**Overview of crystals that contain titanium with calculated mean nearest-neighbour distance and formation energy**

Below are 11 crystals that contain titanium, each with its mean nearest-neighbour distance and formation energy as calculated with PBEsol in GPAW.

\begin{tabular}{lrrr}
\hline
crystal & structure & mean nearest-neighbour distance (Å) & formation energy (eV/atom) \\
\hline
TiO2 & rutile & 1.95 & -3.090 \\
TiTaWC3 & C2/c & 2.16 & -0.559 \\
Hf4TiB5 & Immm & 2.35 & -0.382 \\
Ti3N2 & R-3c & 2.06 & -1.622 \\
TiPdSi2 & P2\_1/m & 2.42 & -0.551 \\
HfTi3 & P6\_3/mmc & 2.89 & 0.017 \\
TiVC2 & Pmmm & 2.09 & 0.052 \\
HfTiNb2Si8 & P2 & 2.56 & -0.633 \\
HfTiO4 & Pc & 1.91 & -3.317 \\
TiRuO4 & I4\_1md & 1.91 & -2.051 \\
CdTiO3 & Pnma & 2.02 & -2.297 \\
\hline
\end{tabular}

Where the mean nearest-neighbour distance is larger, the formation energy is mostly higher too. The tendency does not hold between HfTiNb2Si8 and TiVC2: the mean nearest-neighbour distance is 2.56 Å for HfTiNb2Si8 and 2.09 Å for TiVC2, but the formation energy is -0.633 eV/atom for HfTiNb2Si8 and 0.052 eV/atom for TiVC2, so HfTiNb2Si8 has the lower formation energy.